# Computed density, c-axis lattice thermal conductivity at 300 K and mean nearest-neighbour distance of crystals that contain selenium

Calculations with PET-MAD-S 1.6+D3(BJ) in UPET gave the density, c-axis lattice thermal conductivity at 300 K and mean nearest-neighbour distance of 14 crystals that contain selenium, which are listed in the table. The mean atomic mass was worked out from the formula and was not part of the computed results.

| crystal | structure | mean atomic mass (u) | density (g/cm³) | c-axis lattice thermal conductivity at 300 K (W/(m K)) | mean nearest-neighbour distance (Å) |
|---|---|---|---|---|---|
| BiSeCl | P6_3mc | 108 | 6.07 | 0.9 | 2.8655 |
| Na4SeS | P4/mmm | 34 | 2.37 | 4.6 | 2.8278 |
| Cd3Te2Se | I-4m2 | 112 | 5.73 | 3.0 | 2.7419 |
| Mg3Te2Se | I-4m2 | 68 | 3.69 | 8.8 | 2.6835 |
| HfSe2 | CdI2 type | 112 | 7.42 | 1.4 | 2.6633 |
| CdSe | wurtzite | 96 | 5.61 | 7.2 | 2.6389 |
| MgCdSe2 | P3m1 | 74 | 4.52 | 7.2 | 2.5831 |
| MoSe2 | P6_3/mmc | 85 | 6.78 | 1.4 | 2.5246 |
| Zn2CdHgSe4 | R3m | 95 | 6.20 | 0.3 | 2.5094 |
| MgZnSeS | P3m1 | 50 | 3.72 | 12.5 | 2.4193 |
| BeSe | P-3m1 | 44 | 4.04 | 2.7 | 2.2177 |
| Be8Se5S3 | I-4m2 | 35 | 3.69 | 59.9 | 2.1466 |
| Be2SeS | P-4m2 | 32 | 3.45 | 73.1 | 2.1407 |
| BSe | P-3m1 | 45 | 4.75 | 5.4 | 1.8830 |

A higher density tended to go with a lower c-axis lattice thermal conductivity at 300 K in this table. An example that did not follow was MgZnSeS against Na4SeS. The density was 3.72 g/cm³ for MgZnSeS and 2.37 g/cm³ for Na4SeS, yet the c-axis lattice thermal conductivity at 300 K of MgZnSeS (12.5 W/(m K)) was higher than that of Na4SeS (4.6 W/(m K)). Likewise, CdSe had a higher density than BeSe, 5.61 g/cm³ compared with 4.04 g/cm³. Its c-axis lattice thermal conductivity at 300 K, at 7.2 W/(m K), was nevertheless higher than the 2.7 W/(m K) recorded for BeSe. With almost equal densities, 3.72 g/cm³ for MgZnSeS and 3.69 g/cm³ for Be8Se5S3, the two crystals still differed clearly in c-axis lattice thermal conductivity at 300 K: 12.5 W/(m K) against 59.9 W/(m K).